Lattice parameter a, density, elastic constant C33 and Debye temperature for a set of crystals of space group P-4m2

The following table presents calculated values of the lattice parameter a, density, elastic constant C33 and Debye temperature for 14 crystals of space group P-4m2. The calculations were performed in LAMMPS 22 Jul 2025 with Stillinger-Weber.

| crystal | a (Å) | density (g/cm³) | C33 (GPa) | elastic Debye temperature (K) |
|---|---|---|---|---|
| Hg4Te3Se | 4.499 | 8.136 | 59.38 | 143.72 |
| Hg2TeSe | 4.430 | 8.181 | 62.66 | 149.63 |
| ZnHg3Te4 | 4.490 | 7.575 | 59.98 | 150.04 |
| HgCdTe2 | 4.575 | 6.971 | 59.77 | 161.34 |
| HgZnTe2 | 4.425 | 6.997 | 63.31 | 164.31 |
| ZnCdTe2 | 4.446 | 5.788 | 66.72 | 196.62 |
| Cd4Te3Se | 4.498 | 5.850 | 68.30 | 201.97 |
| ZnHgSe2 | 4.135 | 6.950 | 79.34 | 202.54 |
| HgCdSe2 | 4.288 | 7.004 | 78.27 | 205.34 |
| Cd2TeSe | 4.418 | 5.827 | 73.92 | 216.50 |
| ZnCd2HgSe4 | 4.213 | 6.325 | 82.97 | 229.34 |
| Zn6Te5S | 4.222 | 5.476 | 82.39 | 232.20 |
| Zn3CdSe4 | 4.083 | 5.415 | 89.49 | 265.83 |
| Zn4TeSeS2 | 4.016 | 4.810 | 112.71 | 317.51 |

The density ranges from 4.810 g/cm³ for Zn4TeSeS2 to 8.181 g/cm³ for Hg2TeSe. Crystals with a higher density tend to have a lower Debye temperature, although the relation is not strict. The tendency does not hold for HgCdSe2 and ZnCdTe2. The density is 7.004 g/cm³ for HgCdSe2 and 5.788 g/cm³ for ZnCdTe2, but the Debye temperature of HgCdSe2, 205.34 K, is higher than the 196.62 K of ZnCdTe2. The mean density is 7.267 g/cm³ for the 8 crystals that contain mercury and 5.528 g/cm³ for those that do not.